Calculated elastic constant C11, minimum direct gap, volume per atom and density for crystals of four elements

This table covers 8 crystals of four elements. Listed are elastic constant C11, minimum direct gap, volume per atom and density, calculated at the HSE06 level with the unnamed code.

```
crystal             C11 (GPa)  minimum direct gap (eV)  volume per atom (Å³)  density (g/cm³)
AlGaCu2O4 (R-3m)          281                    3.908                 10.47             5.71
AlGaAg2O4 (R-3m)          277                    3.860                 11.53             6.78
AlGaAu2O4 (R-3m)          290                    2.624                 11.58             9.95
TiMnIrGe (F-43m)          413                    2.014                 13.22            11.54
HfMnIrGe (F-43m)          364                    1.100                 14.63            14.14
InSb2BrO4 (P4/mmm)        185                    2.586                 15.71             6.64
Ca6SiGeO2 (P4/mmm)        137                    0.476                 20.89             2.97
Sr6SiGeO2 (P4/mmm)        108                    0.258                 25.59             4.27
```

Crystals with a higher density mostly have a higher elastic constant C11 as well. AlGaAg2O4 and AlGaCu2O4 run against this tendency. AlGaAg2O4 has the higher density, 6.78 g/cm³ against 5.71 g/cm³, yet its elastic constant C11 is lower: 277 GPa against 281 GPa.